Calculated values of band gaps follow for 7 crystals that contain aluminium. Method: PBEsol+SOC. Program: VASP. The structures used here were relaxed in advance at the PBEsol level. Unlike the other columns, mean atomic mass follows from the formula alone.

| crystal | mean atomic mass (u) | band gap (eV) |
|---|---|---|
| AlN (wurtzite) | 20.5 | 4.10 |
| AlP (wurtzite) | 29.0 | 1.80 |
| AlAs (wurtzite) | 51.0 | 1.51 |
| Al2NiS4 (C2/m) | 34.4 | 0.33 |
| Mn2AlCo4Ge (P4/mmm) | 55.7 | 0.00 |
| Al4NiPtRu2 (P4/mmm) | 70.5 | 0.00 |
| AlAu (Cmmm) | 112.0 | 0.00 |

As a rule, though with exceptions, a crystal with a larger band gap here has a lower mean atomic mass. AlAs goes against this. Its band gap is larger than that of Al2NiS4 (1.51 eV against 0.33 eV), yet its mean atomic mass is higher (51.0 u against 34.4 u). Along AlN 4.10 eV, AlP 1.80 eV, AlAs 1.51 eV only one element changes, moving down its group. Each step lowers the band gap.